The following table gives the maximum gap near the Fermi level and maximum atomic spin moment of 18 point defects in crystals that contain silicon. The values are results of HSEsol calculations carried out in VASP 6.6.1. The structures used here come from an earlier relaxation carried out with PBEsol.

```json
[
  {"crystal": "Ge2SiN4", "crystal structure": "R3m", "defect": "Cr-doped, cell of 28 atoms", "max. gap near the Fermi level (eV)": 2.024, "max. spin moment of an atom (μB)": 1.96},
  {"crystal": "Mg4TiSiO8", "crystal structure": "P3m1", "defect": "12.5% F", "max. gap near the Fermi level (eV)": 4.673, "max. spin moment of an atom (μB)": 0.87},
  {"crystal": "Li2SiO3", "crystal structure": "Cmc2_1", "defect": "Si vacancy, cell of 35 atoms", "max. gap near the Fermi level (eV)": 4.189, "max. spin moment of an atom (μB)": 0.80},
  {"crystal": "SiGe5N8", "crystal structure": "Pm", "defect": "Ge vacancy (site 4 of 5), cell of 27 atoms", "max. gap near the Fermi level (eV)": 1.562, "max. spin moment of an atom (μB)": 0.80},
  {"crystal": "Si3Ge3N8", "crystal structure": "Pm", "defect": "Ge vacancy (site 3 of 3), cell of 27 atoms", "max. gap near the Fermi level (eV)": 2.919, "max. spin moment of an atom (μB)": 0.79},
  {"crystal": "NbInSi2O8", "crystal structure": "I-4m2", "defect": "Si vacancy (site 2 of 2), cell of 35 atoms", "max. gap near the Fermi level (eV)": 1.991, "max. spin moment of an atom (μB)": 0.73},
  {"crystal": "MgSiN2", "crystal structure": "Pna2_1", "defect": "Si vacancy, cell of 31 atoms", "max. gap near the Fermi level (eV)": 2.579, "max. spin moment of an atom (μB)": 0.58},
  {"crystal": "SiO2", "crystal structure": "P4_2/mnm", "defect": "Si vacancy, cell of 23 atoms", "max. gap near the Fermi level (eV)": 5.727, "max. spin moment of an atom (μB)": 0.48},
  {"crystal": "ZnSiO3", "crystal structure": "Imm2", "defect": "Zn vacancy, cell of 29 atoms", "max. gap near the Fermi level (eV)": 3.739, "max. spin moment of an atom (μB)": 0.42},
  {"crystal": "Si2GeN4", "crystal structure": "P2_1/m", "defect": "Al-doped, cell of 28 atoms", "max. gap near the Fermi level (eV)": 4.198, "max. spin moment of an atom (μB)": 0.27},
  {"crystal": "Si5GeN8", "crystal structure": "Pm", "defect": "10% Al", "max. gap near the Fermi level (eV)": 4.936, "max. spin moment of an atom (μB)": 0.24},
  {"crystal": "OsSi", "crystal structure": "R3", "defect": "12.5% Ir, +1% biaxial strain in the (111) plane", "max. gap near the Fermi level (eV)": 0.578, "max. spin moment of an atom (μB)": 0.22},
  {"crystal": "SiGe2Sn3N8", "crystal structure": "Pm", "defect": "Al-doped, cell of 28 atoms", "max. gap near the Fermi level (eV)": 1.744, "max. spin moment of an atom (μB)": 0.20},
  {"crystal": "La2Si3N4O3", "crystal structure": "P-42_1m", "defect": "16.7% B", "max. gap near the Fermi level (eV)": 2.851, "max. spin moment of an atom (μB)": 0.17},
  {"crystal": "Cs2SiSe3", "crystal structure": "C2/m", "defect": "16.7% Al", "max. gap near the Fermi level (eV)": 2.799, "max. spin moment of an atom (μB)": 0.15},
  {"crystal": "TiSiC2", "crystal structure": "P3m1", "defect": "Ta-doped, cell of 36 atoms", "max. gap near the Fermi level (eV)": 1.155, "max. spin moment of an atom (μB)": 0.14},
  {"crystal": "Si3N4", "crystal structure": "P31c", "defect": "N vacancy (site 2 of 4), cell of 27 atoms", "max. gap near the Fermi level (eV)": 3.096, "max. spin moment of an atom (μB)": 0.11},
  {"crystal": "LuNbSi2O8", "crystal structure": "I-4m2", "defect": "Ga-doped, cell of 36 atoms", "max. gap near the Fermi level (eV)": 3.943, "max. spin moment of an atom (μB)": 0.09}
]
```

The maximum atomic spin moment and the maximum gap near the Fermi level show no evident connection here. Of the crystals in the table, Cr-doped Ge2SiN4 has the largest maximum atomic spin moment, at 1.96 μB, and Ga-doped LuNbSi2O8 the smallest, at 0.09 μB.